### Values of minimum direct gap, effective electron mass and mean nearest-neighbour distance for a set of crystals that contain hafnium

The table lists minimum direct gap, effective electron mass and mean nearest-neighbour distance for 13 crystals that contain hafnium. I calculated every value with PBEsol, running VASP 6.6.1.

```
crystal     structure  minimum direct gap (eV)  electron mass (mₑ)  mean nearest-neighbour distance (Å)
Hf2CO6           C222                      4.6               0.589                               1.6243
SrCaZrHfO6      F-43m                      3.4               0.489                               2.2134
Ca2HfSnO6        Pmm2                      3.2               0.374                               2.0716
HfTi3O8            Pm                      3.1               1.676                               1.8554
ZrHfSnO6         P3m1                      3.1               0.697                               2.1786
NaHf2BiO6       I-42m                      2.4               0.463                               2.1517
Hf3TiO8         P-4m2                      2.3               1.243                               2.0168
HfSn3O8            P2                      2.3               0.273                               2.0372
ZrHfTi2O8        C222                      2.2               0.749                               1.9787
SrLiHfBiO6      F-43m                      1.8               0.359                               2.2093
HfSi2PbO8       I-4m2                      1.4               0.347                               1.7259
KYHf2S6          Amm2                      1.2               0.486                               2.5692
Hf2SiPbO8        Imm2                      1.0               0.282                               1.9175
```

The largest mean nearest-neighbour distance belongs to KYHf2S6 (2.5692 Å), while Hf2CO6 has the smallest (1.6243 Å). I can't see any clear relation between the mean nearest-neighbour distance and the effective electron mass in this table. With 2.0168 Å for Hf3TiO8 and 2.0372 Å for HfSn3O8, the mean nearest-neighbour distance is close, but the effective electron mass comes out at 1.243 mₑ and 0.273 mₑ respectively.